Comparing density and mean nearest-neighbour distance across crystals of space group Cmcm that contain oxygen

For 8 crystals of space group Cmcm that contain oxygen, the density and mean nearest-neighbour distance were calculated with PET-MAD-S 1.6+D3(BJ). The calculations were done in UPET. The table shows the results. The mean atomic mass column was not calculated. It comes from the formula of each crystal.

```
crystal,density (g/cm³),mean nearest-neighbour distance (Å),mean atomic mass (u)
KCuO2,3.29,2.0201,33.7
RbHO,3.50,1.5522,34.2
AgBiCl2O,6.43,2.4672,80.7
SrHfO3,7.70,2.1755,62.8
MgGeO3,5.34,1.9244,29.0
Al2SiO5,3.68,1.7706,20.3
MgTi2O5,3.68,1.8825,25.0
KAuO2,5.99,2.1650,67.0
```

In most cases, a larger mean nearest-neighbour distance goes with a higher density. The trend does not hold for KCuO2 and Al2SiO5. KCuO2 has a mean nearest-neighbour distance of 2.0201 Å, while Al2SiO5 has 1.7706 Å. However, KCuO2 has a density of 3.29 g/cm³, which is lower than the 3.68 g/cm³ of Al2SiO5. Among these crystals, the density is highest for SrHfO3, with 7.70 g/cm³. It is lowest for KCuO2, with 3.29 g/cm³.